For 15 point defects in crystals that contain sulfur we calculated the maximum gap near the Fermi level and change in volume per atom with rVV10 in the unnamed code, and the table collects the results.

```
crystal     crystal structure                                                             defect  max. gap near the Fermi level (eV)  change in volume (%)
Ge2SeS                     Pm                                                             25% As                               0.601                  -1.3
HfS2                CdI2 type                                         Re-doped, cell of 27 atoms                               0.392                  -1.6
WS2                  P6_3/mmc                                         Zr-doped, cell of 24 atoms                               0.424                   2.2
SiS2                   P2_1/c                                         Sn-doped, cell of 36 atoms                               2.350                   2.1
Pt2Sn3S10                C2/m                                         Cl-doped, cell of 45 atoms                               0.779                  -0.1
SnS2                CdI2 type                                         Sc-doped, cell of 27 atoms                               0.721                  -2.1
WMo3S8                   Imm2                                         Cr-doped, cell of 24 atoms                               0.538                  -1.1
Sn2Sb2Te4S              P-3m1                                         Hg-doped, cell of 36 atoms                               0.299                  -0.9
As2S3                    C2/m                                                             25% Sn                               0.358                   3.1
Sb2S3                    Pnma                                         Ni-doped, cell of 40 atoms                               0.403                  -1.0
WMoSe2S2                   Pm                                                           12.5% Re                               0.684                  -0.2
Ge4SnTe4S                 R3m                                         Br-doped, cell of 30 atoms                               0.659                  -1.0
GaS                  P6_3/mmc                                         Al-doped, cell of 32 atoms                               1.133                   0.0
ZrS3                   P2_1/m  Br-doped, +2% biaxial strain in the (001) plane, cell of 32 atoms                               0.224                   0.5
GeS                      Pnma                                         Sb-doped, cell of 32 atoms                               0.818                   0.1
```

The change in volume per atom spans from -2.1 % for Sc-doped SnS2 up to 3.1 % for As2S3 with 25% Sn. The change in volume per atom and the maximum gap near the Fermi level seem unrelated for these crystals, at least in any way the table makes clear.